## Calculated density and lattice parameter a of crystals of space group Im-3m that contain ruthenium

Calculations with PBEsol in GPAW 26.7.0 supplied the density and lattice parameter a shown below for 6 crystals of space group Im-3m that contain ruthenium. Unlike the other columns, the mean atomic mass comes from the formula rather than from the calculations.

| crystal | mean atomic mass (u) | density (g/cm³) | a (Å) |
|---|---|---|---|
| Fe7Ru | 61 | 8.9 | 5.693 |
| Ni7Ru | 64 | 9.7 | 5.597 |
| Co7Ru | 64 | 9.5 | 5.638 |
| Ti3Ru5 | 81 | 9.6 | 6.080 |
| RuMo7 | 97 | 10.6 | 6.228 |
| RuW7 | 173 | 18.7 | 6.275 |

As a rule, though not without exceptions, the crystals whose lattice parameter a is larger also have the higher mean atomic mass. One exception is Fe7Ru: its lattice parameter a of 5.693 Å is larger than the 5.597 Å of Ni7Ru, but its mean atomic mass, 61 u, is lower than that of Ni7Ru, 64 u. The lattice parameter a ranges from 5.597 Å for Ni7Ru to 6.275 Å for RuW7.